The following table reports calculated ionisation energy, minimum direct gap and electron affinity for 9 sheets that contain chlorine. The calculations were made with LDA, and Quantum ESPRESSO was used throughout. All structures used here were first relaxed with PBE+D3(BJ).

| crystal | form | ionisation energy (eV) | minimum direct gap (eV) | electron affinity (eV) |
|---|---|---|---|---|
| HfNCl | 2 layers | 6.407 | 2.14 | 4.3 |
| PdPtCl4 | 2 layers | 6.528 | 1.05 | 5.5 |
| ZrNCl | single layer | 6.923 | 2.09 | 5.0 |
| ZrHfN2Cl2 | single layer | 6.923 | 2.23 | 4.9 |
| AlClO | 2 layers | 8.016 | 5.79 | 2.4 |
| CdCl2 | 5 layers | 8.087 | 3.25 | 4.9 |
| HfCdCl6 | single layer | 8.131 | 3.57 | 4.6 |
| CaMgCl4 | 2 layers | 8.252 | 5.07 | 3.2 |
| YScCl6 | single layer | 8.396 | 4.01 | 4.4 |

As a rule, the electron affinity and the minimum direct gap move in opposite directions in this table, although individual crystals may depart from this. The tendency does not hold for CdCl2 and HfNCl. With an electron affinity of 4.9 eV, CdCl2 lies above HfNCl at 4.3 eV, yet the minimum direct gap of CdCl2 is larger, with 3.25 eV against 2.14 eV. Of the crystals in the table, PdPtCl4 has the largest electron affinity, at 5.5 eV, and AlClO the smallest, at 2.4 eV.